### Results for crystals of three elements: net spin moments per atom

We calculated the net spin moments per atom of 12 crystals of three elements with LDA (VWN) as implemented in FLEUR, and the values are collected in the table. These calculations were performed on structures previously relaxed with PBEsol. Unlike the other columns, the mean atomic mass was derived from the chemical formula rather than from the calculations.

| crystal | structure | mean atomic mass (u) | net moment per atom (μB) |
|---|---|---|---|
| EuAg3Hg2 | Cmmm | 146.1 | 1.2 |
| Eu2TeSe | P4/mmm | 127.6 | 3.5 |
| Eu2ZnCd | P4/mmm | 120.4 | 3.5 |
| Co2Pd5Pt | P4/mmm | 105.6 | 0.7 |
| CsTmS2 | R-3m | 91.5 | 0.5 |
| Ni2MoSn | Heusler | 83.0 | 0.2 |
| CoNi2Rh3 | R32 | 80.8 | 0.8 |
| Co2RhMo | P3m1 | 79.2 | 0.6 |
| Fe2Ni3Pd3 | Pm | 75.9 | 1.0 |
| FeCoPd | Imm2 | 73.7 | 1.6 |
| FeCo2Ni | I4/mmm | 58.1 | 1.6 |
| Fe2CoNi | Imm2 | 57.3 | 1.5 |

The mean net spin moment per atom was 2.7 μB among the 3 crystals that contain europium and 0.9 μB among those that did not. A comparison of the net spin moment per atom with the mean atomic mass revealed no systematic connection for these crystals.